Calculations with PBE+U, run in VASP 6.6.1, gave the volume per atom and net spin moment per atom of 18 crystals that contain oxygen, which are listed in the table.

| crystal | structure | volume per atom (Å³) | net moment per atom (μB) |
|---|---|---|---|
| CrCuSi2O6 | C222 | 14.6 | 0.300 |
| Sr3CrRuO7 | Amm2 | 13.3 | 0.016 |
| LiCrGeO4 | Pnma | 10.6 | 0.429 |
| Ba2FeIrO6 | P-3m1 | 13.8 | 0.084 |
| Rb3VSi2O7 | Cmcm | 14.8 | 0.154 |
| Hf3MnO4F6 | Fm-3m | 11.2 | 0.000 |
| GdZrAgO4 | Pbcm | 15.5 | 1.000 |
| Sr2MnCoO5 | Ima2 | 13.8 | 0.007 |
| CoAs2O4 | P4_2/mbc | 14.8 | 0.000 |
| Ba2VSi2O8 | P4bm | 15.1 | 0.077 |
| Ba3NiIr2O9 | P6_3/mmc | 13.9 | 0.000 |
| Li3MnNi2O6 | C2/m | 8.9 | 0.500 |
| K3V3C2O12 | P31m | 12.6 | 0.100 |
| Ba3MnRhO6 | C2/c | 15.6 | 0.000 |
| YV2SbO6 | R3 | 12.6 | 0.000 |
| MgFeB3O7 | Cmme | 8.8 | 0.000 |
| Sr2MnSi2O8 | P4bm | 13.8 | 0.231 |
| Cs2RbVO3 | P2_1/c | 24.1 | 0.000 |

Comparing the net spin moment per atom with the volume per atom gave no clear pattern for the crystals in the table.

It should be kept in mind that calculations of this kind do not establish that every crystal here can be made. Some are known only on paper.